MACE-MPA-0 calculations in MACE give the outward shift of the neighbours and maximum shift of a host atom of the 10 germanium vacancies listed here.

```
crystal  crystal structure                                                                                         defect  mean outward shift of neighbours (Å)  max. shift of a host atom (Å)
SiGe                P6_3mc                                                     Ge vacancy (site 2 of 2), cell of 31 atoms                                -0.260                           0.29
Cu3Ge             P6_3/mmc                                                                   Ge vacancy, cell of 23 atoms                                -0.036                           0.05
Ge2TeS                  Cm                                                     Ge vacancy (6-fold site), cell of 35 atoms                                 0.173                           0.56
SiGe2Sn               P3m1                                           Ge vacancy (next to 1 Si and 3 Sn), cell of 31 atoms                                -0.421                           0.44
Si3Ge2                C2/m                                           Ge vacancy (next to 1 Ge and 3 Si), cell of 29 atoms                                -0.279                           0.38
Ge                I4_1/amd                          Ge vacancy, +0.5% biaxial strain in the (001) plane, cell of 31 atoms                                -0.351                           0.35
Ge3N4                I-43d                                                                   Ge vacancy, cell of 27 atoms                                 0.124                           0.41
SiGe2                 C2/m  Ge vacancy (next to 2 Ge and 2 Si), +0.5% biaxial strain in the (001) plane, cell of 35 atoms                                -0.263                           0.39
Si5Ge2                 R3m                                                     Ge vacancy (site 3 of 4), cell of 41 atoms                                -0.257                           0.29
TiGe2                 Fddd                                                                   Ge vacancy, cell of 35 atoms                                -0.032                           0.19
```

At 0.56 Å, the maximum shift of a host atom of the Ge vacancy in Ge2TeS is the largest in the table. At 0.05 Å, that of the Ge vacancy in Cu3Ge is the smallest. The maximum shift of a host atom does not follow the outward shift of the neighbours in any clear way here.